Calculated defect formation energy, outward shift of the neighbours and maximum shift of a host atom of point defects in crystals that contain nitrogen

The calculations used MACE-MPA-0 in MACE 0.3.16 and cover 10 point defects in crystals that contain nitrogen. For each, the table gives the defect formation energy, outward shift of the neighbours and maximum shift of a host atom.

| crystal | crystal structure | defect | defect formation energy (eV) | mean outward shift of neighbours (Å) | max. shift of a host atom (Å) |
|---|---|---|---|---|---|
| InAlN2 | P3m1 | N vacancy (next to 1 Al and 3 In), cell of 35 atoms | 1.1 | -0.084 | 0.28 |
| AlGaB4N6 | P3m1 | Al-on-Ga antisite, cell of 48 atoms | -1.9 | -0.032 | 0.07 |
| Zr3Hf3CN5 | Cm | C-on-N antisite (site 5 of 5), cell of 36 atoms | 1.6 | -0.003 | 0.02 |
| ZrHfCN | P3m1 | C-on-N antisite, cell of 36 atoms | 1.8 | 0.003 | 0.01 |
| TiN | I4/mmm | N vacancy, −4.5% biaxial strain in the (001) plane, cell of 31 atoms | 2.3 | 0.018 | 0.09 |
| Sc3InN4 | I4/mmm | N vacancy (next to 2 In and 4 Sc), cell of 31 atoms | 2.0 | 0.044 | 0.14 |
| ZrTi5N6 | C2/m | Ti vacancy (site 2 of 3), cell of 35 atoms | 3.8 | 0.073 | 0.14 |
| Y2ScAlN4 | P2/m | N vacancy (next to 1 Al, 2 Sc and 3 Y), cell of 31 atoms | 2.9 | 0.089 | 0.24 |
| ScTiN2 | R-3m | N vacancy, cell of 27 atoms | 3.6 | 0.091 | 0.12 |
| Ta2NbN3 | Pmm2 | Ta vacancy (site 3 of 3), cell of 23 atoms | 2.2 | 0.112 | 0.13 |

In most cases, the crystals with the higher defect formation energy also have the larger outward shift of the neighbours. The Ti vacancy in ZrTi5N6 and the Ta vacancy in Ta2NbN3 run against this tendency. The Ti vacancy in ZrTi5N6 has the higher defect formation energy of the two (3.8 eV against 2.2 eV), yet its outward shift of the neighbours is smaller (0.073 Å against 0.112 Å). Across the table, the outward shift of the neighbours spans from -0.084 Å for the N vacancy in InAlN2 up to 0.112 Å for the Ta vacancy in Ta2NbN3.

Each defect is neutral. The reported energies correspond to exchange of atoms with the pure elements.